Below are the band gap, mean nearest-neighbour distance and density of 19 crystals of space group R32 that contain oxygen, as calculated using PBE in Quantum ESPRESSO 7.5. Mean atomic masses are taken from the formulae rather than from the calculations.

```
crystal,band gap (eV),mean nearest-neighbour distance (Å),density (g/cm³),mean atomic mass (u)
LaGa2BiO6,2.388,2.081,7.99,58.3
LaSn2PbO6,0.000,2.217,7.66,68.0
BaAl2PbO6,0.000,2.044,7.02,49.4
BaHfAl2O6,3.218,2.015,6.92,46.6
BaSc2HfO6,2.853,2.071,6.17,50.2
BaZrAl2O6,3.054,2.017,5.60,37.9
KNb2CuO6,0.299,2.074,5.25,38.4
SrZrAl2O6,3.516,1.977,5.18,32.9
BaTiAl2O6,1.625,1.932,4.97,33.5
TiFeO3,0.000,1.990,4.79,30.3
YScAl2O6,4.060,1.948,4.70,28.4
SrSc2NbO6,0.000,2.014,4.65,36.6
CaZrAl2O6,3.701,1.953,4.60,28.1
BaSc2TiO6,2.113,1.988,4.55,37.1
MgZrAl2O6,3.755,1.926,4.54,26.5
LaY3B4O12,3.883,1.569,4.12,32.0
MgSiO3,4.865,1.854,3.74,20.1
LaSc3B4O12,4.290,1.543,3.72,25.5
CsBe2BO3F2,5.952,1.640,3.22,27.5
```

Of the crystals listed, LaGa2BiO6 has the highest density (7.99 g/cm³) and CsBe2BO3F2 the lowest (3.22 g/cm³). A higher density tends to go with a larger mean nearest-neighbour distance, although not in every case. BaTiAl2O6 and BaSc2TiO6 are an exception: the density of BaTiAl2O6 is higher (4.97 g/cm³ against 4.55 g/cm³), but its mean nearest-neighbour distance of 1.932 Å is smaller than that of BaSc2TiO6 (1.988 Å). BaHfAl2O6 and KNb2CuO6 are a further exception: BaHfAl2O6 has the higher density (6.92 g/cm³ against 5.25 g/cm³), yet its mean nearest-neighbour distance, at 2.015 Å, is smaller than that of KNb2CuO6 at 2.074 Å.